Calculated minimum direct gap, mean nearest-neighbour distance and density for crystals that contain sulfur

For 7 crystals that contain sulfur, the table gives the minimum direct gap, mean nearest-neighbour distance and density. These values come from calculations with RPBE+D3, carried out in GPAW 26.7.0.

| crystal | minimum direct gap (eV) | mean nearest-neighbour distance (Å) | density (g/cm³) |
|---|---|---|---|
| Sb2Te2S (R3m) | 0.58 | 2.9158 | 5.9 |
| Bi2Te2S (R3m) | 0.79 | 2.9899 | 7.3 |
| Zn2SeS (P-4m2) | 1.75 | 2.3755 | 4.7 |
| ZnS (wurtzite) | 2.36 | 2.3352 | 4.1 |
| Li3PS4 (I-42m) | 2.91 | 2.2013 | 1.9 |
| Mg2SeS (P-4m2) | 3.06 | 2.4817 | 2.7 |
| MgS (rock salt) | 3.95 | 2.5952 | 2.7 |

As a rule, though not a strict one, the crystals with a higher density are those with a smaller minimum direct gap. The tendency does not always hold. For MgS the density is 2.7 g/cm³, for Li3PS4 it is 1.9 g/cm³. The minimum direct gap of MgS is 3.95 eV, which is larger than the 2.91 eV of Li3PS4. The minimum direct gap spans from 0.58 eV for Sb2Te2S up to 3.95 eV for MgS.